# Crystals of four elements: density and volume per atom

I calculated the density and volume per atom of 12 crystals of four elements with PBE, using VASP, and collected the results in the following table. The mean atomic mass in the table was not a result of the calculations but followed directly from the formula of each crystal. The volumes from PBE were likely slightly too large, which would make the densities slightly too low.

| crystal | structure | density (g/cm³) | volume per atom (Å³) | mean atomic mass (u) |
|---|---|---|---|---|
| YScBN3 | P3m1 | 4.90 | 10.54 | 31.1 |
| TaCrAlC | P6_3mc | 8.76 | 12.89 | 68.0 |
| MnFe3CoPd3 | P-4m2 | 9.18 | 13.57 | 75.1 |
| LaY2ScO6 | Cm | 5.35 | 14.21 | 45.8 |
| VPtIrRe | Pmm2 | 17.99 | 14.41 | 156.1 |
| La2YTaO7 | Cmmm | 6.65 | 14.97 | 60.0 |
| Nb2AlCoS2 | Pm | 6.07 | 15.32 | 56.0 |
| PtSiSnC | P3m1 | 8.81 | 16.68 | 88.5 |
| Ga4In2As3N3 | Cm | 5.78 | 18.57 | 64.6 |
| Cs2CdSe2O6 | R-3m | 4.82 | 19.79 | 57.5 |
| Ta2NbMoS8 | Pmmm | 5.58 | 20.02 | 67.3 |
| BaSrHf2S6 | P-6m2 | 5.13 | 25.08 | 77.4 |

At the top end, the density of VPtIrRe was 17.99 g/cm³. At the bottom end was Cs2CdSe2O6, with a density of 4.82 g/cm³. Crystals with a higher mean atomic mass tended to have a higher density as well. An exception to this was BaSrHf2S6: its mean atomic mass (77.4 u) was higher than that of La2YTaO7 (60.0 u), but its density (5.13 g/cm³) was lower than that of La2YTaO7 (6.65 g/cm³). The volume per atom explained why BaSrHf2S6 was less dense than La2YTaO7 despite its heavier atoms: it was 25.08 Å³ for BaSrHf2S6 against 14.97 Å³ for La2YTaO7.